Here you find calculated densities of states near the Fermi level for 6 crystals that contain iridium. The method is HISS+SOC, and the program is the unnamed code. We did not relax the structures with the same method. The relaxation was done before, with r2SCAN. The mean atomic mass is not a calculated result. It follows from the formula.

| crystal | structure | DOS within 0.2 eV of the Fermi level (states/eV per atom) | mean atomic mass (u) |
|---|---|---|---|
| Al4CoIr2 | R-3m | 0.4 | 78.8 |
| NiIr | R-3m | 0.7 | 125.5 |
| BaIrGe | P4/nmm | 0.5 | 134.1 |
| IrRu | R-3m | 0.7 | 146.6 |
| RhIr | R-3m | 0.7 | 147.6 |
| PtIr | R-3m | 0.9 | 193.7 |

The density of states near the Fermi level is highest for PtIr (0.9 states/eV per atom) and lowest for Al4CoIr2 (0.4 states/eV per atom). Compare the density of states near the Fermi level and mean atomic mass columns. Mostly, where the density of states near the Fermi level is higher, the mean atomic mass is higher too. Not all crystals follow it. NiIr has a higher density of states near the Fermi level than BaIrGe, 0.7 states/eV per atom versus 0.5 states/eV per atom. Its mean atomic mass, however, is lower: 125.5 u versus 134.1 u.